**Minimum direct gaps of crystals that contain phosphorus**

The values of minimum direct gaps below were calculated, not measured. They cover 18 crystals that contain phosphorus and were obtained with LDA in ABINIT. Before these calculations, the structures had been relaxed with PBE. The mean atomic mass column is derived from the formula alone.

```
crystal	minimum direct gap (eV)	mean atomic mass (u)
LiPN2 (I-42d)	4.529	16
Li2TaPO6 (R-3)	3.829	32
Ca2SbPO6 (Fm-3m)	3.152	33
Al5As2P3 (R3m)	2.102	38
Al3InP4 (R3m)	1.699	40
GaAlP2 (R3m)	1.548	40
Al3InP4 (P3m1)	1.516	40
Al5As2P3 (I-4m2)	1.470	38
AlBP2 (R3m)	1.406	25
GaP (zinc blende)	1.365	50
Al5InAs3P3 (Cm)	1.269	47
AlInP2 (R3m)	1.234	51
AlGaInP3 (Imm2)	1.166	51
GaP (wurtzite)	1.116	50
Al5SbAs3P3 (Cm)	1.110	48
AlGa2AsP2 (P3m1)	1.069	51
AlIn2P3 (P3m1)	0.847	58
Al3SbAsP (P3m1)	0.436	51
```

The minimum direct gap ranges from 0.436 eV for Al3SbAsP to 4.529 eV for LiPN2. Sorting by the minimum direct gap roughly sorts the crystals by the mean atomic mass in reverse. Al3InP4 (R3m) and AlBP2 go against the tendency. The minimum direct gap is larger for Al3InP4 (R3m), at 1.699 eV against 1.406 eV. Its mean atomic mass is still higher, at 40 u against 25 u.

These results do not tell us whether every crystal here can be made. Some of them exist only on paper.